**Crystals that contain titanium: formation energies**

The table gives calculated formation energies for 11 crystals that contain titanium. The calculations were done in VASP 6.6.1 at the r2SCAN+rVV10 level. The mean atomic mass in the table is not a calculated result, since it follows directly from the formula. Whether all of these crystals can be made is not something these calculations answer, and a few exist only on paper.

```
crystal       structure  formation energy (eV/atom)  mean atomic mass (u)
Ti3NO2            P-3m1                     -2.4709                 31.60
TiPt2Te3Se3        P3m1                     -0.6271                117.53
Ti3AsO2           P-3m1                     -1.9205                 41.75
Ti3SbO2           P-3m1                     -1.7632                 49.56
TiSn3SeS7          P3m1                     -0.7830                 58.95
TiTeSe            P-3m1                     -1.0675                 84.81
TiPd3        Cu3Au type                     -0.6691                 91.78
Zr2HfTiO8         I-42m                     -3.7603                 44.73
Ti2CO2           I4/mmm                     -1.3650                 27.95
TiPtS4            P-3m1                     -1.0426                 61.86
Ti3PO2            P-3m1                     -2.0206                 34.43
```

TiPt2Te3Se3 comes out with the highest formation energy in the table, -0.6271 eV/atom, while Zr2HfTiO8 has the lowest, -3.7603 eV/atom. When we compare the formation energy with the mean atomic mass, we see that a higher formation energy usually comes with a higher mean atomic mass. This does not hold for Ti2CO2 and Zr2HfTiO8, though: the formation energy of Ti2CO2 is higher (-1.3650 eV/atom compared with -3.7603 eV/atom), yet its mean atomic mass is lower than that of Zr2HfTiO8 (27.95 u compared with 44.73 u). The formation energy rises steadily along Ti3NO2 -2.4709 eV/atom, Ti3PO2 -2.0206 eV/atom, Ti3AsO2 -1.9205 eV/atom, Ti3SbO2 -1.7632 eV/atom, where one element moves down its group of the periodic table. The 6 crystals that contain oxygen have a mean formation energy of -2.2168 eV/atom, compared with -0.8379 eV/atom for the others.